Table of minimum direct gaps for crystals that contain silicon

Using VASP with r2SCAN, I obtained minimum direct gaps for 9 crystals that contain silicon. These are listed in the table. The geometries had been relaxed with PBE before I ran these calculations. I derived the mean atomic mass from each formula. It is not a calculated result.

```
crystal               mean atomic mass (u)  minimum direct gap (eV)
Si5Ge3 (Pm)                           44.8                     0.70
Si5Sn3 (C2/c)                         62.1                     0.76
Si5Ge (P3m1)                          35.5                     1.68
SiGe2SnO8 (P-1)                       35.0                     2.11
TiSiO4 (Pmma)                         23.3                     3.75
Si3N4 (Fd-3m)                         20.0                     3.96
TiSiO4 (P2_1)                         23.3                     4.04
ZnSiO3 (Ibam)                         28.3                     4.04
BaSrCaMgSi2O8 (P3m1)                  33.8                     5.49
```

In most cases a larger minimum direct gap goes along with a lower mean atomic mass. BaSrCaMgSi2O8 and Si3N4 are an exception. BaSrCaMgSi2O8 has the larger minimum direct gap (5.49 eV against 3.96 eV). Yet its mean atomic mass is higher, at 33.8 u against 20.0 u. The largest value of minimum direct gap in this set, 5.49 eV, is that of BaSrCaMgSi2O8. The smallest, 0.70 eV, is that of Si5Ge3. I separated the 3 crystals that contain germanium from the rest. Their mean minimum direct gap is 1.50 eV, that of the rest 3.67 eV.